For each of 11 films with (010) faces, the table gives the band gap, electron affinity and ionisation energy, computed with HSEsol using the VASP 6.6.1 code. Each structure had first been relaxed with PBE, a separate method from that used for the calculations themselves.

```
crystal         crystal structure             film  band gap (eV)  electron affinity (eV)  ionisation energy (eV)
HfTiO4(010)                P2_1/m            7.3 Å            5.0                     3.5                     8.5
CaTi2O5(010)                 Pmmn           17.6 Å            4.5                     3.4                     7.8
KYC4(010)                    C2/m            9.7 Å            3.5                     2.8                     6.3
SiGe(010)                      Cm  6.0 Å, H-capped            2.1                     3.1                     5.2
SnS(010)                     Pnma            8.0 Å            1.6                     4.0                     5.5
Sn2Sb2Se5(010)                 Cm           11.8 Å            1.5                     3.8                     5.3
Ge3TeSeS(010)                  Cm           10.0 Å            1.1                     4.3                     5.4
Cu2SnS3(010)                   Cc            5.8 Å            0.9                     4.8                     5.7
AgBiS(010)                   Pnma            4.4 Å            0.9                     4.6                     5.5
ZnHg2Te3(010)                Imm2           20.6 Å            0.9                     4.7                     5.5
BiSb(010)                  P2_1/m           11.2 Å            0.4                     4.4                     4.7
```

A larger electron affinity tends to go with a smaller band gap in this table. One pair that breaks the pattern is HfTiO4(010) and KYC4(010). Although HfTiO4(010) has a larger electron affinity (3.5 eV, compared with 2.8 eV for KYC4(010)), its band gap is larger (5.0 eV, compared with 3.5 eV). For band gap, HfTiO4(010) sits at the upper end of the table with 5.0 eV and BiSb(010) at the lower end with 0.4 eV. The 4 crystals that contain sulfur have a mean band gap of 1.1 eV, against 2.6 eV for the rest.